For 14 crystals that contain titanium, the net spin moment per atom and mean nearest-neighbour distance were calculated with PBEsol using VASP and are given below.

| crystal | structure | net moment per atom (μB) | mean nearest-neighbour distance (Å) |
|---|---|---|---|
| TiCu3O4 | P2/m | 0.1 | 1.857 |
| HfTiV2O8 | P1 | 0.2 | 1.876 |
| TiNbVWO8 | Pm | 0.2 | 1.935 |
| TiNbO4 | P-4m2 | 0.1 | 1.961 |
| TiCoNiSnO6 | R3 | 0.5 | 1.964 |
| Ti2TaVO8 | Pmmm | 0.1 | 1.968 |
| TiTa2VO8 | P2/m | 0.2 | 1.972 |
| HfTiWMoO8 | Pm | 0.1 | 1.975 |
| SrTiFe2O6 | R3 | 0.0 | 1.981 |
| Sc2TiBiO6 | R3 | 0.1 | 2.038 |
| ZrHf2TiVN5 | Imm2 | 0.1 | 2.149 |
| Ti2NbVS8 | Pmmm | 0.0 | 2.343 |
| TiMn6Al3As3 | P-6m2 | 0.9 | 2.505 |
| TiCoNiRu | F-43m | 0.7 | 2.529 |

The mean nearest-neighbour distance and the net spin moment per atom vary largely independently of each other in the table. Values of mean nearest-neighbour distance extend from 1.857 Å, calculated for TiCu3O4, up to 2.529 Å, calculated for TiCoNiRu.